### Calculated density of states near the Fermi level and work function of films that contain iridium

For 17 films that contain iridium, the density of states near the Fermi level and work function were calculated with PBE using GPAW. The results are tabulated below.

```
crystal               crystal structure                     film  DOS within 0.2 eV of the Fermi level (states/eV per atom)  work function (eV)
LaIrSi3(100)                       I4mm                    6.4 Å                                                        0.4                3.99
Al4CuIr(100)                       I422                   12.1 Å                                                        0.4                4.25
YCoIrSi2(100)                     I-4m2                    6.0 Å                                                        0.7                4.27
HfIrSi2(100)                     Pmn2_1                    8.1 Å                                                        0.4                4.47
IrMo(110)                          Pmma                    7.1 Å                                                        1.1                4.50
Ni2PtIrSi4(010)                       –  12 Å, Pt at the surface                                                        0.4                4.61
Co2IrRuSi4(100)                       –   9 Å, Ir at the surface                                                        0.7                4.67
NiIrSiGe(100)                    Pmn2_1                    7.1 Å                                                        0.5                4.73
Co3Ni2RhIr2(100)                      –  10 Å, Rh at the surface                                                        1.3                4.78
CoNi2IrSi6Ge2(11-20)                  –   8 Å, Ir at the surface                                                        0.4                4.89
IrSi(100)                          Pnma                   11.1 Å                                                        0.6                4.94
AgIrRu2(110)                       Pmmm                    8.9 Å                                                        1.3                4.98
IrW(001)                           Pmma                   14.6 Å                                                        0.8                5.08
NiIr(110)                        P4/mmm                   11.3 Å                                                        1.6                5.26
Ir2B3(100)                         C2/m                   20.9 Å                                                        0.3                5.32
Ir5S2O8(100)                          –   11 Å, S at the surface                                                        0.6                5.37
TiIrO4(010)                        Cmmm                   13.1 Å                                                        0.5                6.04
```

Across the entries, the density of states near the Fermi level and the work function varied without a clear pattern between them. Across the table, the work function ranged from 3.99 eV for LaIrSi3(100) to 6.04 eV for TiIrO4(010). The mean work function was 4.57 eV for the 8 crystals that contain silicon and 5.06 eV for all other entries.